# Computed minimum direct gap and formation energy for crystals of space group P4mm

We ran PBEsol in GPAW on 9 crystals of space group P4mm. What came out is the minimum direct gap and formation energy you see in the table. The mean atomic mass is just the formula, worked out. No calculation needed.

| crystal | minimum direct gap (eV) | formation energy (eV/atom) | mean atomic mass (u) |
|---|---|---|---|
| BaCaTi2O6 | 2.3 | -3.173 | 36.91 |
| Na2Mg2SbP | 0.9 | -0.540 | 41.22 |
| HfTiRu2O8 | 0.8 | -2.015 | 46.37 |
| K2Mg2SbP | 1.2 | -0.606 | 46.59 |
| Ta3VO10 | 0.2 | -2.519 | 53.84 |
| Rb2Mg2SbP | 1.1 | -0.589 | 62.05 |
| SrHfS3 | 1.2 | -1.741 | 72.46 |
| Cs2Mg2SbP | 1.0 | -0.609 | 77.86 |
| InTlBrCl | 1.1 | -0.817 | 108.64 |

The minimum direct gap runs from 0.2 eV for Ta3VO10 up to 2.3 eV for BaCaTi2O6. Sort by the formation energy and look at the minimum direct gap. It jumps around. No clear relation. Look at Na2Mg2SbP 0.9 eV, K2Mg2SbP 1.2 eV, Rb2Mg2SbP 1.1 eV, Cs2Mg2SbP 1.0 eV. One element walking down its group. The minimum direct gap changes direction along the way.